What follows are 9 crystals of space group Pmma with their density and lattice parameter c. Every value comes from our own PBE+D3(BJ) calculations in VASP.

| crystal | density (g/cm³) | c (Å) |
|---|---|---|
| MgZnO2 | 4.5 | 6.0056 |
| TlHg3O2 | 10.1 | 5.9951 |
| TiMoSe4 | 6.3 | 5.8614 |
| TaWS4 | 7.5 | 5.6105 |
| WMoS4 | 6.5 | 5.4594 |
| VMoS4 | 4.5 | 5.4548 |
| ReMoS4 | 6.7 | 5.4444 |
| AuHg3O2 | 12.2 | 4.9343 |
| Se | 5.9 | 4.0056 |

Although MgZnO2 and TlHg3O2 are close in lattice parameter c (6.0056 Å and 5.9951 Å), they are well apart in density (4.5 g/cm³ and 10.1 g/cm³). Knowing the lattice parameter c of a crystal here does not tell you much about its density. Split the table in two: the 3 crystals that contain oxygen average 8.9 g/cm³ in density, and the rest average 6.2 g/cm³.